# Longitudinal speed of sound, Poisson's ratio and Young's modulus for a set of crystals of space group Pm

The longitudinal speed of sound, Poisson's ratio and Young's modulus of 8 crystals of space group Pm are listed below. They were computed with LAMMPS, using EAM. The column with the mean atomic mass is not a computed result. It is derived from the formula.

| crystal | longitudinal speed of sound (km/s) | Poisson's ratio | mean atomic mass (u) | Young's modulus (GPa) |
|---|---|---|---|---|
| Ta3W4Mo | 4.9 | 0.31 | 171.8 | 299.4 |
| Ta3AgW4 | 4.6 | 0.32 | 173.3 | 251.9 |
| Fe3Co3Ni5Pt | 4.9 | 0.34 | 69.4 | 159.5 |
| Fe4CoNi4Pt | 4.7 | 0.35 | 71.2 | 142.5 |
| Fe3CoNi6Pt2 | 4.7 | 0.36 | 80.7 | 154.3 |
| Fe7Co4Ni3 | 4.9 | 0.36 | 57.3 | 121.1 |
| Cu3AgPt2 | 3.8 | 0.36 | 114.8 | 118.3 |
| Fe2Ni5Pd4Pt | 4.5 | 0.36 | 85.5 | 131.5 |

Crystals with a higher Young's modulus mostly have a lower Poisson's ratio. There are exceptions. Fe3CoNi6Pt2 does not fit the pattern when set beside Fe4CoNi4Pt. Its Young's modulus is higher (154.3 GPa against 142.5 GPa). Its Poisson's ratio is higher (0.36 against 0.35). The 5 crystals that contain platinum have a mean Poisson's ratio of 0.35. For the others, the mean is 0.33.